### Computed values for crystals of space group Cmcm: volume per atom, Debye temperature and density

For 12 crystals of space group Cmcm we have calculated the volume per atom, Debye temperature and density with PET-OMat-S, using UPET, and the results are collected in the following table. One column stands apart: the mean atomic mass is fixed by the formula and is not a result of the calculations.

| crystal | mean atomic mass (u) | volume per atom (Å³) | elastic Debye temperature (K) | density (g/cm³) |
|---|---|---|---|---|
| Hf3CN2 | 95.92 | 11.96 | 503.0 | 13.313 |
| CoNi2B3 | 34.79 | 7.95 | 664.8 | 7.270 |
| Ti3Co2Si3 | 43.22 | 13.63 | 563.9 | 5.265 |
| MgMn2Se3 | 61.85 | 20.54 | 271.9 | 5.000 |
| CrHSe2 | 52.74 | 18.96 | 269.7 | 4.619 |
| Li2NiAs2 | 44.48 | 16.67 | 319.9 | 4.432 |
| K4Bi3 | 111.90 | 44.18 | 124.1 | 4.206 |
| K2PdAs2 | 66.89 | 29.28 | 181.1 | 3.794 |
| CoHS2 | 31.02 | 14.01 | 426.7 | 3.677 |
| TiHS2 | 28.25 | 15.34 | 431.7 | 3.057 |
| K4Sb3 | 74.52 | 41.34 | 164.7 | 2.994 |
| K4As3 | 54.45 | 34.19 | 200.9 | 2.644 |

As a broad tendency, the crystals with the higher Debye temperature are those with the smaller volume per atom, but the tendency admits exceptions. Ti3Co2Si3 is an exception: its Debye temperature is higher than that of Hf3CN2 (563.9 K against 503.0 K), yet its volume per atom is larger, 13.63 Å³ against 11.96 Å³.